# Crystals that contain titanium: calculated mean nearest-neighbour distance and density

The table below lists the mean nearest-neighbour distance and density of 11 crystals that contain titanium, calculated with PET-OMat-S in UPET. The mean atomic mass is derived from the formula alone and is included for reference.

| crystal | structure | mean nearest-neighbour distance (Å) | density (g/cm³) | mean atomic mass (u) |
|---|---|---|---|---|
| NaLi2TiCuSe4 | P-42m | 2.5096 | 3.410 | 52 |
| La2TiFeO6 | P4/mmm | 2.0943 | 6.493 | 48 |
| HfTi3ZnAu | Cm | 2.8188 | 9.128 | 97 |
| TiCoNi2Si2 | Pmc2_1 | 2.3095 | 6.328 | 47 |
| Ti2NbVSi8 | Pmm2 | 2.4998 | 4.514 | 39 |
| Zr2HfTiO8 | P-42m | 2.0049 | 6.725 | 45 |
| CsYTi2O6 | P4/mmm | 2.1196 | 5.506 | 41 |
| Ti3Hg | Cu3Au type | 2.9277 | 8.053 | 86 |
| Ti4AlN3 | P6_3/mmc | 2.1892 | 4.731 | 33 |
| TiCo | P4/nmm | 2.4852 | 6.611 | 53 |
| Ti2Cu2Ag | R3m | 2.7170 | 7.212 | 66 |

Sorting the table by mean atomic mass shows the mean nearest-neighbour distance generally increasing as well, with some exceptions. The tendency does not hold for La2TiFeO6 and Ti2NbVSi8. The mean atomic mass is 48 u for La2TiFeO6 and 39 u for Ti2NbVSi8, while the mean nearest-neighbour distance is 2.0943 Å and 2.4998 Å respectively, so the mean nearest-neighbour distance of La2TiFeO6 is smaller.